**Net spin moments per atom for crystals of space group R-3m, as calculated**

For 14 crystals of space group R-3m, the table gives the net spin moments per atom. These are calculated values, obtained with r2SCAN in VASP. Before these calculations, the structures were relaxed with a different method, PBE. The mean atomic mass is fixed by the composition, so it is given here without any calculation.

| crystal | net moment per atom (μB) | mean atomic mass (u) |
|---|---|---|
| MoSn3S8 | 0.167 | 59.05 |
| AlCo | 0.591 | 42.96 |
| NaCrTe2 | 0.750 | 82.55 |
| LaNdH6 | 0.382 | 36.15 |
| FePd | 1.684 | 81.13 |
| PrCd3 | 0.000 | 119.53 |
| ZnCoO2 | 0.750 | 39.08 |
| CoRu | 0.000 | 80.00 |
| NaCrSe2 | 0.750 | 58.23 |
| LiEuO2 | 1.500 | 47.72 |
| CrPdO2 | 0.727 | 47.60 |
| Ti4CrN5 | 0.219 | 31.35 |
| KCrSe2 | 0.750 | 62.26 |
| Fe4Co | 2.476 | 56.46 |

A similar mean atomic mass does not guarantee a similar net spin moment per atom. FePd has 81.13 u and CoRu has 80.00 u, but their net spin moments per atom are 1.684 μB and 0.000 μB. In this table, the mean atomic mass and the net spin moment per atom show no clear relation to each other.